We report calculated density and mean nearest-neighbour distance for 18 crystals of space group Fm-3m. Calculations used PET-MAD-S 1.6 in UPET. The mean atomic masses listed are formula-based values, not calculation results.

```
crystal	density (g/cm³)	mean nearest-neighbour distance (Å)	mean atomic mass (u)
AlPb2PS6	5.5	2.4926	66.47
Sr2HfTiO6	6.4	2.1388	49.76
K2SiF6	2.8	1.9548	24.47
CaTiF6	2.4	1.9178	25.24
Rb2TiCl6	2.9	2.6152	47.94
Cs2InAgCl6	4.0	2.7921	70.12
Sr2TiSnO6	5.7	2.1312	43.78
Cs2SiF6	3.9	2.0290	45.32
Cs2RbBiF6	4.8	2.5370	67.43
Li3Sb	3.4	2.8304	35.65
InW3	16.4	2.7994	166.58
Cs2AgSbCl6	3.8	2.8884	70.81
Cs2TlWF6	6.2	2.3546	76.80
Cs2AlCuI6	5.0	3.0743	111.77
Cs2AuAsI6	5.4	3.1464	129.91
Rb2NaAlF6	3.9	2.0954	33.49
Rb2SiF6	3.5	1.9871	34.78
K2GaAuCl6	3.6	2.6518	55.76
```

In most cases the mean atomic mass is higher where the mean nearest-neighbour distance is larger. For Li3Sb and Cs2TlWF6 the trend does not hold: Li3Sb has the larger mean nearest-neighbour distance (2.8304 Å, 2.3546 Å for Cs2TlWF6), and its mean atomic mass of 35.65 u is lower than the 76.80 u of Cs2TlWF6. The homologous series K2SiF6 1.9548 Å, Rb2SiF6 1.9871 Å, Cs2SiF6 2.0290 Å shows a monotonic increase of mean nearest-neighbour distance.